# Table: density of states near the Fermi level and work function for films that contain silicon

All values below come from rev-vdW-DF2 calculations in CP2K and give the density of states near the Fermi level and work function of 10 films that contain silicon. Structure relaxation precedes these calculations and uses PBE.

```
crystal	crystal structure	film	DOS within 0.2 eV of the Fermi level (states/eV per atom)	work function (eV)
ZnIr2Si2(0001)	P-3m1	11.0 Å	0.305	5.24
Si5Ge3C2(100)	I-4m2	5.4 Å	0.407	5.17
MoSiC2(11-20)	P6_3mc	6.2 Å	0.418	4.94
WMoSi4(110)	Cmme	7.9 Å	0.431	4.99
NbWSi4(100)	C2/m	16.1 Å	0.460	4.43
Pt2SiGe(010)	Pmc2_1	12.2 Å	0.477	4.69
TiWSi4(110)	F222	6.1 Å	0.631	4.51
Ti2SiGe3(100)	C2	4.3 Å	0.786	4.69
WSiGe(110)	I4mm	4.6 Å	0.921	4.77
VSi2(0001)	P6_222	8.5 Å	0.991	4.41
```

The highest density of states near the Fermi level belongs to VSi2(0001) (0.991 states/eV per atom), the lowest to ZnIr2Si2(0001) (0.305 states/eV per atom). Crystals with a higher density of states near the Fermi level tend to have a smaller work function. Not every pair follows the rule. The density of states near the Fermi level of WSiGe(110) is higher than that of NbWSi4(100), 0.921 states/eV per atom against 0.460 states/eV per atom, yet its work function, 4.77 eV, is larger than that of NbWSi4(100), 4.43 eV.